## Films with (110) faces and their mean nearest-neighbour distance and work function

We consider here 20 films with (110) faces, whose mean nearest-neighbour distance and work function were computed with RPBE in SIESTA and are listed in the table that follows.

```
crystal            crystal structure                     film  mean nearest-neighbour distance (Å)  work function (eV)
LaMg2Ag4Pb(110)                    –  10 Å, Pb at the surface                                3.029               3.359
CaLaMg2Ag4(110)                    –  10 Å, Ca at the surface                                2.966               2.167
LaMgAg2(110)                       –  10 Å, La at the surface                                2.995               2.123
Ti3S2O4(110)                       –    8 Å, S at the surface                                1.977               4.764
LaYMg2Ag4(110)                     –   10 Å, Y at the surface                                3.057               3.144
SrHg(110)                  CsCl type                   11.4 Å                                3.338               1.034
Al3In2Ni5(110)                     –  10 Å, In at the surface                                2.478               3.570
AlNi(110)                          –  10 Å, Al at the surface                                2.467               4.489
LiGa2Ru(110)                       –  11 Å, Ga at the surface                                2.595               3.937
Zn2NiPt(110)                       –   9 Å, Ni at the surface                                2.558               4.190
WMoSi4(110)                     C2/m                    8.9 Å                                2.571               4.811
BSb(110)                 zinc blende                    5.5 Å                                2.287               4.941
Al3Fe2Ni5(110)                     –  10 Å, Fe at the surface                                2.464               4.210
CrAu4(110)                      I4/m                   13.8 Å                                2.876               4.411
AgAu(110)                     P4/mmm                   10.3 Å                                2.937               4.202
Li5Ga6Ru5Si4(110)                  –  11 Å, Si at the surface                                2.554               3.903
Li5Ga6In4Ru5(110)                  –  11 Å, In at the surface                                2.621               3.731
Al3Ni5Sn2(110)                     –  10 Å, Sn at the surface                                2.479               3.785
KNaAu2(110)                   P4/mmm                    8.0 Å                                3.184               2.937
Li5Ga6Ru5Ge4(110)                  –  11 Å, Ge at the surface                                2.602               3.961
```

In most cases, the crystal with the larger mean nearest-neighbour distance of a given pair is the one with the smaller work function. The tendency does not hold for CrAu4(110) and Al3In2Ni5(110). Although the mean nearest-neighbour distance of CrAu4(110) is larger (2.876 Å as against 2.478 Å), its work function of 4.411 eV is larger than the 3.570 eV of Al3In2Ni5(110). Although the mean nearest-neighbour distance of CaLaMg2Ag4(110), 2.966 Å, is close to that of AgAu(110), 2.937 Å, their work functions differ markedly, at 2.167 eV and 4.202 eV.